Crystals of space group I-42m that contain phosphorus compared by volume per atom, lattice parameter c, density and band gap

Here we collect calculated values of the volume per atom, lattice parameter c, density and band gap for 6 crystals of space group I-42m that contain phosphorus. Every value comes from PBE calculations run in Quantum ESPRESSO.

| crystal | volume per atom (Å³) | c (Å) | density (g/cm³) | band gap (eV) |
|---|---|---|---|---|
| Li3PS4 | 19.859 | 10.196 | 1.88 | 2.78 |
| Al4As3P | 22.797 | 11.339 | 3.31 | 1.40 |
| AlGa2InP4 | 22.181 | 11.245 | 3.79 | 1.40 |
| Ga4As3P | 22.975 | 11.370 | 4.83 | 0.49 |
| In4As3P | 28.800 | 12.259 | 5.15 | 0.00 |
| Li4VMnCo2P4 | 13.974 | 12.112 | 3.72 | 0.00 |

As a general trend, a crystal with a larger lattice parameter c tends to have a smaller band gap. Consider Al4As3P 11.339 Å, Ga4As3P 11.370 Å, In4As3P 12.259 Å. Here a single element moves down its group, and with each step the lattice parameter c becomes larger.